Computed minimum direct gap, effective electron mass and effective hole mass for a set of crystals of three elements

Listed below are the minimum direct gap, effective electron mass and effective hole mass of 6 crystals of three elements, each computed at the r2SCAN+rVV10 level with VASP. These calculations were performed on structures previously relaxed with PBEsol.

```
crystal   structure  minimum direct gap (eV)  electron mass (mₑ)  hole mass (mₑ)
InTlTe2      I4/mcm                    0.767                0.17            0.32
SiTeO4         Cmmm                    0.990                0.95            0.50
TiSi3O8        Immm                    2.232                1.58            1.41
Mg4Ga2O7   P6_3/mmc                    3.347                0.31            2.65
AlInO3          R3c                    3.067                0.31            2.78
HfGeO4        I-4m2                    3.897                0.50            3.81
```

The effective hole mass tended to be larger where the minimum direct gap was larger, with some exceptions. An exception was Mg4Ga2O7, whose minimum direct gap of 3.347 eV exceeded the 3.067 eV of AlInO3, while its effective hole mass of 2.65 mₑ was smaller than the 2.78 mₑ of AlInO3. The largest minimum direct gap in the set belonged to HfGeO4, at 3.897 eV, while InTlTe2 had the smallest minimum direct gap, at 0.767 eV.